Results for films that contain carbon: surface energy and density of states near the Fermi level

Using Quantum ESPRESSO with PBEsol, we calculated the surface energy and density of states near the Fermi level of 13 films that contain carbon. The table summarizes the values.

<table>
<tr><th>crystal</th><th>crystal structure</th><th>film</th><th>surface energy (J/m²)</th><th>DOS within 0.2 eV of the Fermi level (states/eV per atom)</th></tr>
<tr><td>Hf4CN2(100)</td><td>I-4m2</td><td>4.5 Å</td><td>1.8</td><td>0.391</td></tr>
<tr><td>CsC8(10-10)</td><td>P6/mmm</td><td>8.6 Å</td><td>2.7</td><td>0.523</td></tr>
<tr><td>Zr2Hf3C5(010)</td><td>Immm</td><td>9.3 Å</td><td>1.9</td><td>0.160</td></tr>
<tr><td>Ti4CN3(110)</td><td>P4/mmm</td><td>4.2 Å</td><td>1.7</td><td>0.477</td></tr>
<tr><td>ZrC(110)</td><td>rock salt</td><td>11.6 Å</td><td>3.5</td><td>0.361</td></tr>
<tr><td>V2PC(11-20)</td><td>P6_3/mmc</td><td>4.6 Å</td><td>2.8</td><td>0.820</td></tr>
<tr><td>Si3Ge2C(100)</td><td>I-4m2</td><td>7.2 Å</td><td>1.0</td><td>0.243</td></tr>
<tr><td>Hf3C2N(001)</td><td>Immm</td><td>14.5 Å</td><td>4.3</td><td>0.353</td></tr>
<tr><td>Zr5C2N3(100)</td><td>C2/m</td><td>3.6 Å</td><td>2.1</td><td>0.372</td></tr>
<tr><td>LiC6(10-10)</td><td>P6/mmm</td><td>7.5 Å</td><td>4.1</td><td>0.312</td></tr>
<tr><td>HfTiCN(11-20)</td><td>R-3m</td><td>4.7 Å</td><td>3.6</td><td>0.490</td></tr>
<tr><td>HfTa2Nb2C5(010)</td><td>Cm</td><td>6.7 Å</td><td>1.8</td><td>0.299</td></tr>
<tr><td>WSiC2(11-20)</td><td>R3m</td><td>4.6 Å</td><td>2.2</td><td>0.441</td></tr>
</table>

The surface energy ranges from 1.0 J/m² for Si3Ge2C(100) to 4.3 J/m² for Hf3C2N(001). Knowing the surface energy of a crystal in this table says little about its density of states near the Fermi level.